The following table gives density of states near the Fermi level and net spin moment per atom for each of 8 crystals that contain cobalt, as calculated at the rSCAN level in VASP. Before these calculations, all structures were relaxed with PBEsol.

| crystal | DOS within 0.2 eV of the Fermi level (states/eV per atom) | net moment per atom (μB) |
|---|---|---|
| Co2NiRu (Cm) | 1.0 | 1.242 |
| Co3Cu (P-6m2) | 0.9 | 1.309 |
| Fe3Co4Ni (Amm2) | 0.8 | 1.976 |
| CoPt (Imm2) | 0.7 | 1.160 |
| CoCu (C2) | 0.6 | 0.874 |
| GdCoAgB2 (I-4m2) | 0.6 | 1.689 |
| AlCoPt2 (R3m) | 0.5 | 0.467 |
| Fe3Co (P4/mmm) | 0.3 | 2.422 |

For these crystals, knowing the net spin moment per atom says little about the density of states near the Fermi level.